The table lists the distance to the site's neighbours and substitution energy of 18 bismuth-doped crystals that contain nitrogen. All values were calculated with PET-OMat-S in UPET.

```
crystal     crystal structure                      defect  mean distance to neighbours (Å)  substitution energy (eV)
Si3N4                    P31c  Bi-doped, cell of 28 atoms                            2.135                     7.853
TiW2CN2                 P-6m2  Bi-doped, cell of 24 atoms                            2.396                     7.614
TaNO                     C2/m  Bi-doped, cell of 48 atoms                            2.236                     7.255
HfSi5N8                    Pm  Bi-doped, cell of 42 atoms                            2.159                     7.049
Zr3HfN4                  Cmmm  Bi-doped, cell of 32 atoms                            2.421                     7.035
ZrHfN2                  P-3m1  Bi-doped, cell of 32 atoms                            2.454                     6.463
TaNbN2                  P-6m2  Bi-doped, cell of 36 atoms                            2.416                     6.089
Ta3Nb5N8                   Pm  Bi-doped, cell of 32 atoms                            2.406                     5.976
NbN                 NiAs type  Bi-doped, cell of 36 atoms                            2.415                     5.795
HfNbN2                  P-3m1  Bi-doped, cell of 32 atoms                            2.424                     5.749
ZrSi5N8                   I-4  Bi-doped, cell of 28 atoms                            2.247                     5.290
Si3Ge3N8                 R-3m  Bi-doped, cell of 28 atoms                            2.165                     5.172
Ge2SiN4                P2_1/m  Bi-doped, cell of 28 atoms                            2.118                     5.027
Si2Ge3SnN8                 Pm  Bi-doped, cell of 28 atoms                            2.167                     4.269
MgGeN2                 Pna2_1  Bi-doped, cell of 32 atoms                            2.184                     3.946
SrSnN2                 P4/nmm  Bi-doped, cell of 32 atoms                            2.280                     2.150
InN                  wurtzite  Bi-doped, cell of 36 atoms                            2.342                     1.878
Mg2InSbN4              Pmn2_1  Bi-doped, cell of 32 atoms                            2.147                     1.851
```

Among these crystals, Bi-doped Si3N4 has the highest substitution energy (7.853 eV) and Bi-doped Mg2InSbN4 the lowest substitution energy (1.851 eV). The substitution energy and the distance to the site's neighbours show no clear relation in this table.